Calculated substitution energy and change in volume per atom of point defects in crystals that contain aluminium

Calculations with PET-OMat-S in UPET 0.3.1 give the substitution energy and change in volume per atom for each of the 15 point defects in crystals that contain aluminium in the table.

```
crystal     crystal structure                                                             defect  substitution energy (eV)  change in volume (%)
AlPt3                  I4/mcm                                         Pb-doped, cell of 32 atoms                     2.749                 2.044
Al4CuPt                  I422                                         Si-doped, cell of 24 atoms                     0.392                -0.542
NbAlNi2               Heusler                                         Mo-doped, cell of 32 atoms                     0.971                -0.532
AlRu                CsCl type                                         Ti-doped, cell of 32 atoms                    -0.046                 1.153
AlCo                  WC type                                         Pt-doped, cell of 36 atoms                    -1.019                 1.303
Ti3VAl2C2                P3m1                                         Hf-doped, cell of 32 atoms                     0.293                 1.337
Al2In3As4P                R3m                                         Ga-doped, cell of 30 atoms                     0.297                 0.134
Sc7AlN8                  Cmmm                                         Mg-doped, cell of 32 atoms                     3.005                -0.311
Al4CuIr                  I422                                         Ni-doped, cell of 24 atoms                     0.757                -1.718
AlIn2As3                 Imm2                                         Cd-doped, cell of 30 atoms                     1.057                 1.400
AlNi                   P4/mmm  Co-doped, −1% biaxial strain in the (001) plane, cell of 32 atoms                     0.207                -0.116
TiAlCo2               Heusler                                         Fe-doped, cell of 32 atoms                     0.188                -0.199
LiZrAlPd                F-43m                                          Y-doped, cell of 32 atoms                     0.006                 1.377
Al3In2CuO8                 Cm                                         Hg-doped, cell of 28 atoms                     2.800                 0.597
Al5Ga2InN8              P-42m                                         Sn-doped, cell of 32 atoms                     3.948                 2.365
```

No clear connection between the substitution energy and the change in volume per atom can be read from this table.

All defects are taken as neutral. Their energies refer to atoms exchanged with the pure elements.